Calculated mean nearest-neighbour distance and formation energy of crystals that contain silicon

The table lists the mean nearest-neighbour distance and formation energy of 19 crystals that contain silicon, as calculated with PBE in VASP.

| crystal | mean nearest-neighbour distance (Å) | formation energy (eV/atom) |
|---|---|---|
| Li4SiCO6 (C2) | 1.6230 | -2.04 |
| SiGe3O8 (P-4m2) | 1.6822 | -1.81 |
| Si2C (C222_1) | 1.9374 | 0.36 |
| MnCoSi (Pnma) | 2.3422 | -0.44 |
| NiCuSi4 (R-3m) | 2.3805 | -0.06 |
| Si9Sn (Cm) | 2.3850 | 0.05 |
| ZnSiAs2 (R3m) | 2.3872 | -0.10 |
| Ni3PdSi4 (R3) | 2.4052 | -0.36 |
| CoNiRu6Si4 (Pm) | 2.4070 | -0.38 |
| TiNi6SiGe5 (P-6m2) | 2.4339 | -0.37 |
| EuCo2Si2 (I4/mmm) | 2.4394 | -0.68 |
| PdPt3SiGe (Pmma) | 2.5194 | -0.37 |
| NbCrWSi6 (I4mm) | 2.5494 | -0.37 |
| Ti2TaVSi4 (Pmmm) | 2.5496 | -0.40 |
| Ta6Si2B (P-62m) | 2.5560 | -0.44 |
| Zr2HfWSi4 (Pm) | 2.5622 | -0.62 |
| Li2CdSiTe4 (I-4) | 2.6475 | -0.53 |
| Hf3WSi4 (Pmm2) | 2.6819 | -0.29 |
| Hf2SiGeSe2 (P-4m2) | 2.7178 | -0.96 |

Among the listed crystals, the mean nearest-neighbour distance is largest for Hf2SiGeSe2, at 2.7178 Å, and smallest for Li4SiCO6, at 1.6230 Å. In this table, mean nearest-neighbour distance and formation energy do not appear to be related in any clear way.